## Work function and density of states near the Fermi level for films that contain molybdenum: calculated values

For 12 films that contain molybdenum, we calculated work function and density of states near the Fermi level with PBEsol as implemented in GPAW, and the results are collected below.

```
crystal         crystal structure                     film  work function (eV)  DOS within 0.2 eV of the Fermi level (states/eV per atom)
Ta2Cr3Mo5(010)                  –  11 Å, Ta at the surface                 5.1                                                       0.87
WMoSi4(110)                  C2/m                    8.9 Å                 5.0                                                       0.47
NiRuMo(001)                  C2/m                   18.0 Å                 4.9                                                       1.08
W2MoSi6(100)                    –  12 Å, Si at the surface                 4.8                                                       0.34
MoSiC2(11-20)                 R3m                    4.6 Å                 4.7                                                       0.44
V2Mo3Si10(100)                  –    8 Å, V at the surface                 4.7                                                       0.61
TiMoSi3Ge(100)                 C2                    4.1 Å                 4.7                                                       0.51
W3Mo(010)                  P2_1/m                    4.4 Å                 4.6                                                       1.00
AlMoB(001)                   Cmcm                    4.6 Å                 4.4                                                       0.67
VWMo2(001)                      –   10 Å, V at the surface                 3.9                                                       0.89
TaMoN2(11-20)                P3m1                    6.1 Å                 3.9                                                       0.38
TiCoMo(010)                  Ima2                    8.8 Å                 3.8                                                       1.22
```

Sorting the table by work function does not bring the density of states near the Fermi level into any clear order. If we split the table, the 5 crystals that contain silicon average 4.8 eV in work function, the remaining ones 4.4 eV. For the work function, the extremes are Ta2Cr3Mo5(010) (5.1 eV) and TiCoMo(010) (3.8 eV).